### Table: work function, density of states near the Fermi level and mean nearest-neighbour distance for films that contain silver

Below are 8 films that contain silver with their work function, density of states near the Fermi level and mean nearest-neighbour distance, each calculated in the unnamed code using r2SCAN.

```
crystal             crystal structure                     film  work function (eV)  DOS within 0.2 eV of the Fermi level (states/eV per atom)  mean nearest-neighbour distance (Å)
Ag2Au(001)                          –  12 Å, Au at the surface               5.008                                                      0.243                               2.8292
NiCuAg4Sn2(100)                     –   9 Å, Cu at the surface               4.649                                                      0.411                               2.7639
In2Ag3(001)                         –  10 Å, In at the surface               4.192                                                      0.399                               2.8674
Sr3Zn3Ag4Au11(100)                  –  11 Å, Ag at the surface               4.111                                                      0.319                               2.7843
ZrAg(001)                      P4/nmm                   13.1 Å               3.993                                                      1.004                               2.8911
Ti4Al5Ag(110)                  P4/mmm                    4.0 Å               3.927                                                      1.312                               2.6774
Sc2Nb2AgAu(010)                    Cm                    4.5 Å               3.598                                                      0.739                               2.7905
BaCuAgGe2(100)                      –   9 Å, Cu at the surface               3.456                                                      0.430                               2.6670
```

Across the table, work functions and densities of states near the Fermi level mostly move in opposite directions. Exceptions exist, among them NiCuAg4Sn2(100) and Sr3Zn3Ag4Au11(100). The work function of NiCuAg4Sn2(100) is larger (4.649 eV versus 4.111 eV), while its density of states near the Fermi level is higher (0.411 states/eV per atom versus 0.319 states/eV per atom). The density of states near the Fermi level ranges from 0.243 states/eV per atom for Ag2Au(001) to 1.312 states/eV per atom for Ti4Al5Ag(110).